Reading a table of point defects in crystals that contain zinc: change in volume per atom, density of states near the Fermi level and distance to the site's neighbours

The table below lists the change in volume per atom, density of states near the Fermi level and distance to the site's neighbours of 16 point defects in crystals that contain zinc, all calculated with PBE in GPAW.

```
crystal     crystal structure                                                               defect  change in volume (%)  DOS within 0.4 eV of the Fermi level (states/eV per atom)  mean distance to neighbours (Å)
Zn3Sn                    Pmmn                                                             16.7% Ga                  2.81                                                       0.36                            2.895
ZnCuSe2                   R3m                                           In-doped, cell of 28 atoms                  2.80                                                       0.43                            2.632
LiZnSb                   Pmmn  Cd-doped, +0.5% biaxial strain in the (100) plane, cell of 24 atoms                  2.04                                                       0.15                            3.164
ZnAl2                   P-3m1                       25% Ga, −3% biaxial strain in the (0001) plane                  2.01                                                       0.36                            2.858
LiZn                    Fd-3m                                           Cd-doped, cell of 32 atoms                  1.83                                                       0.32                            2.762
MnZn                CsCl type                                           Cd-doped, cell of 32 atoms                  1.79                                                       0.60                            2.708
ZnAu                CsCl type                                           In-doped, cell of 32 atoms                  1.75                                                       0.24                            2.866
ZnAl4Pd                  I222  In-doped, −1.2% biaxial strain in the (100) plane, cell of 24 atoms                  1.64                                                       0.34                            2.750
Li2ZnSi3                 P3m1                                           As-doped, cell of 24 atoms                  1.04                                                       0.20                            2.702
ZnBe4Cu                 F-43m                                                             12.5% Pt                  0.63                                                       0.15                            2.577
Zn2Al5                   C2/m                                                                4% Ge                  0.59                                                       0.36                            2.879
ZnGeAsP                   R3m                                           Al-doped, cell of 28 atoms                  0.56                                                       0.24                            2.430
ZrZn4As2P2             P4/mmm                                                               25% Ge                 −0.69                                                       0.22                            2.618
BaZnCuAs2               I-4m2                                                               20% Ni                 −1.01                                                       0.41                            2.354
CaZnCd                   Ima2                                                               25% Au                 −2.21                                                       0.56                            3.092
BaSrZn2Ge2              P-6m2                                           La-doped, cell of 24 atoms                 −2.50                                                       0.43                            3.455
```

In this table there is no clear relation between the distance to the site's neighbours and the density of states near the Fermi level. If we group together the 3 crystals that contain lithium, their densities of states near the Fermi level average 0.22 states/eV per atom. The other crystals average 0.36 states/eV per atom.